### Elastic constant C44, density and lattice parameter a of crystals with the fluorite structure

Here are 8 crystals with the fluorite structure, each with its elastic constant C44, density and lattice parameter a as calculated with SevenNet-l3i5 in SevenNet.

```json
[
  {"crystal": "HfO2", "C44 (GPa)": 68.21, "density (g/cm³)": 10.7, "a (Å)": 5.0758},
  {"crystal": "LuH2", "C44 (GPa)": 56.13, "density (g/cm³)": 9.3, "a (Å)": 5.0229},
  {"crystal": "CoMo2", "C44 (GPa)": 40.79, "density (g/cm³)": 8.8, "a (Å)": 5.7471},
  {"crystal": "ErH2", "C44 (GPa)": 61.16, "density (g/cm³)": 8.3, "a (Å)": 5.1303},
  {"crystal": "ZrO2", "C44 (GPa)": 60.94, "density (g/cm³)": 6.0, "a (Å)": 5.1491},
  {"crystal": "LaH2", "C44 (GPa)": 25.34, "density (g/cm³)": 5.2, "a (Å)": 5.6549},
  {"crystal": "NiSi2", "C44 (GPa)": 22.98, "density (g/cm³)": 4.8, "a (Å)": 5.4353},
  {"crystal": "TiO2", "C44 (GPa)": 19.71, "density (g/cm³)": 4.7, "a (Å)": 4.8383}
]
```

- The density is highest for HfO2 (10.7 g/cm³) and lowest for TiO2 (4.7 g/cm³).
- As a rule, a higher density comes with a higher elastic constant C44 here, with some exceptions.
- Compare LuH2 and ErH2. The density is 9.3 g/cm³ for LuH2 and 8.3 g/cm³ for ErH2, so LuH2 has the higher density. Still, its elastic constant C44 of 56.13 GPa is lower than the 61.16 GPa of ErH2.
- Going down the group, the density rises at each step: TiO2 4.7 g/cm³, ZrO2 6.0 g/cm³, HfO2 10.7 g/cm³.